The table lists the density and volume per atom of 7 elemental crystals, as calculated with AM05 in JDFTx.

| crystal | structure | density (g/cm³) | volume per atom (Å³) |
|---|---|---|---|
| Ca | fcc | 1.59 | 41.84 |
| Al | Pm-3m | 2.29 | 19.56 |
| As | R-3m | 5.73 | 21.71 |
| Ga | Pm-3m | 6.21 | 18.64 |
| Mo | bcc | 10.43 | 15.27 |
| Pd | fcc | 12.29 | 14.38 |
| Rh | fcc | 12.67 | 13.49 |

The density is highest for Rh and lowest for Ca, with values of 12.67 g/cm³ and 1.59 g/cm³ respectively. Where the volume per atom is larger, the density is usually lower. One exception is given by As and Al, with values of volume per atom of 21.71 Å³ and 19.56 Å³ and values of density of 5.73 g/cm³ and 2.29 g/cm³. Here the crystal with the larger volume per atom, As, has the higher density. Density is mean atomic mass divided by volume per atom. For As, the mean atomic mass is 75 u, against 27 u for Al, and this difference outweighs the larger volume per atom of As. As is therefore the denser.